Minimum direct gaps of crystals of space group P-42_1m

This table gives calculated minimum direct gaps for 7 crystals of space group P-42_1m. The method is PBEsol, and the calculations were done in GPAW. The structures come from an earlier relaxation with PBE. The mean atomic mass is taken from the formula of each crystal. It is not a result of the calculations.

```
crystal    minimum direct gap (eV)  mean atomic mass (u)
TiGeO4                         1.4                 30.75
SnSiO4                         1.7                 35.13
HfGeO4                         2.2                 52.52
ZrGeO4                         2.2                 37.98
HfTiO4                         2.3                 48.39
MgNb2O6                        2.6                 34.01
Y2Si3N4O3                      3.4                 30.51
```

Among these crystals, Y2Si3N4O3 has the largest minimum direct gap (3.4 eV) and TiGeO4 the smallest minimum direct gap (1.4 eV). Sorted by mean atomic mass, the crystals show no orderly pattern in their minimum direct gaps. Compare TiGeO4 and Y2Si3N4O3. Their mean atomic masses nearly match at 30.75 u and 30.51 u, while their minimum direct gaps are 1.4 eV and 3.4 eV.